Sheets that contain nitrogen: electron affinity, minimum direct gap, layer spacing and energy above the bulk

Calculations with r2SCAN+D3(BJ) in VASP 6.6.1 gave electron affinity, minimum direct gap, layer spacing and energy above the bulk for 7 sheets that contain nitrogen. The results are listed below.

```
crystal       form  electron affinity (eV)  minimum direct gap (eV)  layer spacing (Å)  energy above the bulk (J/m²)
SnH4N2F2  2 layers                   2.116                     4.11               4.84                           0.5
B4PN3     2 layers                   2.923                     3.62               3.59                           0.3
B2AsN     2 layers                   3.676                     1.83               4.52                           0.3
ZrIN      2 layers                   4.421                     1.72               9.51                           0.2
ZrBrN     2 layers                   4.461                     2.24               8.72                           0.2
ZrNCl     2 layers                   4.716                     2.46               9.22                           0.3
AgNO2     3 layers                   5.575                     1.50               3.34                           0.6
```

Sorted by electron affinity, the crystals show a mostly falling minimum direct gap. A crystal with a larger electron affinity usually has a smaller minimum direct gap. Compare ZrNCl and B2AsN. For ZrNCl, the electron affinity is 4.716 eV, for B2AsN it is 3.676 eV. So the electron affinity of ZrNCl is larger. But the minimum direct gap of ZrNCl, 2.46 eV, is larger than that of B2AsN, 1.83 eV. The minimum direct gap is largest for SnH4N2F2 (4.11 eV) and smallest for AgNO2 (1.50 eV).